For 7 crystals that contain gallium, I ran PBEsol calculations in Quantum ESPRESSO and collected the minimum direct gaps in the table below. The mean atomic mass column needs no calculation, since it is fixed by the formula.

```
crystal             mean atomic mass (u)  minimum direct gap (eV)
GaInCu2Te4 (I-4)                  102.75                      0.2
ScGa2InO6 (Cm)                     39.52                      2.3
Al2GaBAs4 (Cm)                     54.27                      0.2
BaGaBO3F2 (P6_3/m)                 37.98                      5.5
CaZrGa2O6 (R32)                    36.67                      3.5
Al2GaAsP2 (I-4m2)                  43.43                      1.6
ScGa3In2N6 (P31m)                  47.32                      1.5
```

The mean minimum direct gap is 3.8 eV among the 3 crystals that contain oxygen and 0.9 eV among the others. The minimum direct gap and the mean atomic mass tend to move in opposite directions in this table. Compare BaGaBO3F2 with CaZrGa2O6: at 5.5 eV against 3.5 eV, the minimum direct gap of BaGaBO3F2 is larger, while its mean atomic mass of 37.98 u is higher than the 36.67 u of CaZrGa2O6.